**Calculated mean nearest-neighbour distance and minimum direct gap for crystals that contain nitrogen**

For 13 crystals that contain nitrogen I give here the mean nearest-neighbour distance and minimum direct gap. The values come from my own calculations with r2SCAN, run in GPAW. Mean atomic masses are taken from the formula of each crystal. They are not calculated results.

```
crystal   structure  mean atomic mass (u)  mean nearest-neighbour distance (Å)  minimum direct gap (eV)
AlBN2        Pmc2_1                  16.5                               1.6586                      5.2
Si2GeN4      P2_1/m                  26.4                               1.7476                      4.5
NaSiNO          R3m                  20.3                               1.7789                      0.3
AlGa2N3      P6_3mc                  34.7                               1.9259                      3.0
YAlN2        P4/nmm                  36.0                               1.9855                      0.8
Li7Au2N3       R-3m                  40.4                               2.0481                      1.0
GaN       rock salt                  41.9                               2.1142                      3.2
NaTiCuN2      P-4m2                  32.5                               2.1188                      1.6
YScAlN3        Imm2                  33.8                               2.1572                      1.6
AlGa2P2N      I-4m2                  40.4                               2.2011                      1.1
YScIn2N4      I-4m2                  52.4                               2.2746                      1.7
AlIn2P2N       Imm2                  55.4                               2.2799                      0.4
YN         P6_3/mmc                  51.5                               2.3169                      1.4
```

I see a general tendency for the mean atomic mass to be higher in crystals whose mean nearest-neighbour distance is larger. NaTiCuN2 has a larger mean nearest-neighbour distance than YAlN2 (2.1188 Å against 1.9855 Å), yet its mean atomic mass is lower: 32.5 u against 36.0 u. Another case that does not fit is YScAlN3 compared with Li7Au2N3. With 2.1572 Å against 2.0481 Å, YScAlN3 has the larger mean nearest-neighbour distance, and still its mean atomic mass of 33.8 u is lower than the 40.4 u I obtain for Li7Au2N3.